Table of lattice parameter a and density for crystals with the half-Heusler structure

With PBE in VASP 6.6.1, the lattice parameter a and density were calculated for 6 crystals with the half-Heusler structure, and the table collects the results. The column of mean atomic mass is derived from the formula rather than calculated.

```
crystal  a (Å)  mean atomic mass (u)  density (g/cm³)
LuAuSn    6.66                163.55           11.030
YAuSn     6.74                134.86            8.792
ScAuSn    6.51                120.21            8.675
LuNiSb    6.28                118.47            9.536
CuAgO     5.51                 62.47            7.461
KLiO      5.86                 20.68            2.046
```

The lattice parameter a of YAuSn, 6.74 Å, is the largest in the table, and that of CuAgO, 5.51 Å, is the smallest. The mean atomic mass and the lattice parameter a tend to increase together across the table. A counterexample is LuAuSn, whose mean atomic mass of 163.55 u is higher than the 134.86 u of YAuSn, while its lattice parameter a, 6.66 Å, is smaller than the 6.74 Å found for YAuSn. Among the crystals, 3 contain tin. Their mean lattice parameter a is 6.64 Å, that of the others 5.88 Å. Volumes from PBE are usually slightly larger than measured ones, which makes the densities slightly too low.